Below, formation energy, net spin moment per atom and mean nearest-neighbour distance for 8 crystals of space group Pmm2. All of it was calculated in the unnamed plane-wave code at the PBEsol level.

```
crystal       formation energy (eV/atom)  net moment per atom (μB)  mean nearest-neighbour distance (Å)
In2Co3Cu3Bi2                        0.25                      0.25                                 2.48
TiGa2InSb4                          0.03                      0.12                                 2.69
MnFe2Co3Ni6                        -0.04                      1.37                                 2.45
MnFe2Ni6Pd3                        -0.06                      1.21                                 2.54
MnCd3Te4                           -0.27                      0.00                                 2.74
TaAl3Co6Ni2                        -0.27                      0.37                                 2.44
TiTaAl3Co6Ni                       -0.33                      0.28                                 2.46
MnCd3Se4                           -0.49                      0.00                                 2.56
```

The mean net spin moment per atom is 0.81 μB for the 4 crystals that contain nickel and 0.09 μB for all the others. Crystals with a larger net spin moment per atom tend to have a smaller mean nearest-neighbour distance, though not in every case. Take MnFe2Ni6Pd3 and TiTaAl3Co6Ni: the net spin moment per atom is larger for MnFe2Ni6Pd3 (1.21 μB against 0.28 μB), but the mean nearest-neighbour distance is larger (2.54 Å against 2.46 Å).